For 7 crystals of space group R-3c that contain copper, the formation energy, density and lattice parameter a were calculated with LDA using VASP, and the results are given below. The mean atomic mass is taken from the formula rather than from the calculations.

| crystal | mean atomic mass (u) | formation energy (eV/atom) | density (g/cm³) | a (Å) |
|---|---|---|---|---|
| Cu5W | 84 | 0.3367 | 11.7 | 4.4181 |
| TaCu5 | 83 | 0.1537 | 11.4 | 4.4761 |
| Cu5Mo | 69 | 0.2945 | 9.7 | 4.4134 |
| NbCu5 | 68 | 0.1606 | 9.3 | 4.4836 |
| TaCuO3 | 58 | -2.3594 | 9.1 | 5.1238 |
| NbCuO3 | 41 | -2.2616 | 6.4 | 5.1044 |
| Cu2Cl3 | 47 | -0.6353 | 4.6 | 5.9811 |

At 5.9811 Å, the lattice parameter a of Cu2Cl3 is the largest in the table. The smallest is that of Cu5Mo, at 4.4134 Å. The density and the lattice parameter a tend to move in opposite directions: a higher density usually goes with a smaller lattice parameter a. Compare Cu5W and Cu5Mo: the density is 11.7 g/cm³ for Cu5W and 9.7 g/cm³ for Cu5Mo, while the lattice parameter a is 4.4181 Å and 4.4134 Å. So the crystal with the higher density here has the larger lattice parameter a.